Electron affinity and band gap for a set of films that contain arsenic

The table below lists electron affinity and band gap for 12 films that contain arsenic. All values were calculated at the LAK level with VASP 6.6.1. All calculations used geometries relaxed beforehand with r2SCAN.

```json
[
  {"crystal": "Al2GaAs2P(11-20)", "crystal structure": "P3m1", "film": "7.9 Å", "electron affinity (eV)": 3.95, "band gap (eV)": 1.738},
  {"crystal": "MgBe2As2(11-20)", "crystal structure": "P-3m1", "film": "15.1 Å", "electron affinity (eV)": 3.51, "band gap (eV)": 1.056},
  {"crystal": "GaIn4As5(11-20)", "crystal structure": "R3m", "film": "6.4 Å", "electron affinity (eV)": 4.37, "band gap (eV)": 0.829},
  {"crystal": "AlIn2As3(010)", "crystal structure": "Imm2", "film": "18.9 Å", "electron affinity (eV)": 3.81, "band gap (eV)": 1.444},
  {"crystal": "GaAs(110)", "crystal structure": "zinc blende", "film": "12.1 Å", "electron affinity (eV)": 3.83, "band gap (eV)": 1.397},
  {"crystal": "Al5As3P2(11-20)", "crystal structure": "R3m", "film": "7.9 Å", "electron affinity (eV)": 4.02, "band gap (eV)": 1.845},
  {"crystal": "In3SbAsP(100)", "crystal structure": "Imm2", "film": "4.4 Å", "electron affinity (eV)": 3.57, "band gap (eV)": 1.332},
  {"crystal": "AlAs(10-10)", "crystal structure": "wurtzite", "film": "3.5 Å", "electron affinity (eV)": 2.90, "band gap (eV)": 2.971},
  {"crystal": "BAs(110)", "crystal structure": "zinc blende", "film": "15.2 Å", "electron affinity (eV)": 4.64, "band gap (eV)": 0.729},
  {"crystal": "InAs(110)", "crystal structure": "zinc blende", "film": "10.7 Å", "electron affinity (eV)": 4.02, "band gap (eV)": 1.141},
  {"crystal": "RbAsF6(11-20)", "crystal structure": "R-3", "film": "11.4 Å", "electron affinity (eV)": 3.38, "band gap (eV)": 6.606},
  {"crystal": "BeSiAs2(110)", "crystal structure": "I-42d", "film": "15.1 Å", "electron affinity (eV)": 4.64, "band gap (eV)": 0.819}
]
```

There is a tendency for the band gap to be smaller in crystals whose electron affinity is larger, with some exceptions. Al5As3P2(11-20) and MgBe2As2(11-20) do not follow this tendency. Al5As3P2(11-20) has the larger electron affinity (4.02 eV against 3.51 eV), but its band gap (1.845 eV) is larger than that of MgBe2As2(11-20) (1.056 eV).